Calculated lattice parameter c and lattice parameter b for crystals of space group Imm2 that contain fluorine

Below are 11 crystals of space group Imm2 that contain fluorine. For each, the table gives lattice parameter c and lattice parameter b as calculated with PBE+U in VASP.

| crystal | c (Å) | b (Å) |
|---|---|---|
| Mn4O3F5 | 6.43 | 7.21 |
| Li2CrFeF7 | 6.98 | 10.80 |
| Li2VFeF7 | 6.93 | 10.66 |
| Na2Mn2F7 | 7.77 | 10.66 |
| Na2Fe2F7 | 7.67 | 10.67 |
| NaMn2TlF7 | 7.95 | 11.06 |
| Li2MnFeF7 | 7.00 | 10.85 |
| NaLiMn2F7 | 7.79 | 10.63 |
| In2FeNiF7 | 8.42 | 10.66 |
| Li2Fe2F7 | 6.97 | 10.92 |
| KNaFe2F7 | 7.72 | 11.00 |

- For lattice parameter c, the top value is 8.42 Å, for In2FeNiF7. The bottom value is 6.43 Å, for Mn4O3F5.
- There is no clear link between lattice parameter c and lattice parameter b here.
- Crystals that contain sodium number 5. On average their lattice parameter c is 7.78 Å. For the remaining crystals it is 7.12 Å.